The 9 films that contain nitrogen in the table below are compared by their electron affinity, ionisation energy and minimum direct gap, which were computed with VASP at the r2SCAN+rVV10 level. Before these calculations, the structures of the crystals had been relaxed with a different method, PBEsol.

```
crystal,crystal structure,film,electron affinity (eV),ionisation energy (eV),minimum direct gap (eV)
InN(10-10),wurtzite,6.1 Å,4.549,5.309,0.8
BaHfN2(11-20),R3m,9.1 Å,2.364,2.973,0.7
GaN(10-10),wurtzite,5.5 Å,3.745,5.976,2.2
AlN(001),–,"10 Å, Al at the surface",1.223,4.993,3.8
Ga2AsN(11-20),P3m1,7.1 Å,4.339,5.167,0.8
GaInN2(11-20),P3m1,10.1 Å,4.572,5.581,1.0
Al3In2N5(001),–,"10 Å, In at the surface",1.564,1.990,1.6
AlBN2(11-20),P3m1,4.3 Å,2.810,5.151,2.4
ScAlN2(11-20),P3m1,10.0 Å,1.902,4.465,2.6
```

At 5.976 eV, the ionisation energy of GaN(10-10) is the highest in the table, whereas Al3In2N5(001) has the lowest ionisation energy, with 1.990 eV. In most cases, the crystals with a larger electron affinity are also the ones whose ionisation energy is higher, so the two properties tend to rise together. An example that breaks the trend is InN(10-10), whose electron affinity of 4.549 eV is larger than the 3.745 eV of GaN(10-10), but whose ionisation energy of 5.309 eV is lower than the 5.976 eV of GaN(10-10). The same kind of deviation also appears for BaHfN2(11-20) and AlN(001). Although BaHfN2(11-20) has the larger electron affinity, with 2.364 eV compared to 1.223 eV for AlN(001), its ionisation energy is lower, at 2.973 eV against 4.993 eV. A mean ionisation energy of 5.575 eV is found for the 3 crystals that contain gallium, against 4.147 eV for all the others.